**Calculated band gaps of crystals that contain oxygen**

Calculations with mBJ, run in VASP 6.6.1, provide the band gaps of the 8 crystals that contain oxygen listed below. The underlying structures are those obtained from an earlier relaxation with HSE06. The mean atomic mass given in the table is derived from the composition rather than from the calculations.

| crystal | structure | mean atomic mass (u) | band gap (eV) |
|---|---|---|---|
| LuNbO4 | I4_1/a | 55.31 | 4.7 |
| Li2MoO4 | spinel | 24.83 | 4.8 |
| Au2MoO4 | spinel | 79.13 | 1.7 |
| RbNbO3 | R3m | 45.27 | 3.6 |
| SrPb3O4 | I4mm | 96.65 | 2.7 |
| Li2CO3 | P6_3/mmc | 12.31 | 6.8 |
| ZrZnO3 | I4/mcm | 40.92 | 2.9 |
| SrZrO3 | I4/mcm | 45.37 | 4.6 |

The band gap ranges from 1.7 eV for Au2MoO4 to 6.8 eV for Li2CO3. As a rule, those crystals whose band gap is larger have a mean atomic mass that is lower. Not every crystal fits. LuNbO4 has a larger band gap than ZrZnO3 (4.7 eV against 2.9 eV), but a higher mean atomic mass (55.31 u against 40.92 u).